The band gaps of crystals of space group P6_3/mmc

We calculated the band gaps of 7 crystals of space group P6_3/mmc. The method was PBE0, and the program was VASP. The results fill the table below. The mean atomic mass is bookkeeping. It follows from the formula of each crystal.

| crystal | band gap (eV) | mean atomic mass (u) |
|---|---|---|
| Mg | 0.00 | 24.3 |
| CsI | 5.38 | 129.9 |
| NaH | 4.96 | 12.0 |
| MgO | 5.75 | 20.2 |
| SrO | 4.69 | 51.8 |
| GaSe | 2.41 | 74.3 |
| GaS | 2.99 | 50.9 |

At the top for band gap stands MgO, with 5.75 eV. At the bottom stands Mg, with 0.00 eV. Knowing the band gap of a crystal in this table tells you little about its mean atomic mass.